Crystals of two elements and their elastic constant C11 and elastic constant C13

Calculations with PBE in CP2K 2026.2 provide the elastic constant C11 and elastic constant C13 of 15 crystals of two elements, which are given in the table below.

```
crystal  structure  C11 (GPa)  C13 (GPa)
GeO2        P3_221      60.78       25.4
CdO       P4_2/mnm      89.17       78.7
CaC2        I4/mmm      98.12       22.2
Ge7Sn         P3m1     106.54       21.7
Si2Sn        I-4m2     128.38       41.9
Al3Mo       I4/mmm     159.67       77.7
NbGe2       I4/mmm     218.19       67.6
ZrO2      P4_2/mnm     238.04      140.3
Al2Ru       I4/mmm     286.04      108.4
WAs         I4_1md     305.04      153.5
NbO2        rutile     320.23      166.7
WC        wurtzite     344.43      221.0
PdRu        P4/mmm     381.58      184.1
WMo3        P4/mmm     441.67      170.6
TaN      NiAs type     656.81      161.0
```

In general, a higher elastic constant C11 goes together with a higher elastic constant C13. Si2Sn and CdO form an exception: with elastic constant C11 values of 128.38 GPa and 89.17 GPa, the elastic constant C13 of Si2Sn (41.9 GPa) is lower than that of CdO (78.7 GPa). Averaged over the 3 crystals that contain germanium, the elastic constant C11 is 128.50 GPa. For the remaining crystals the mean is 287.43 GPa. The highest elastic constant C11 is found for TaN and the lowest for GeO2.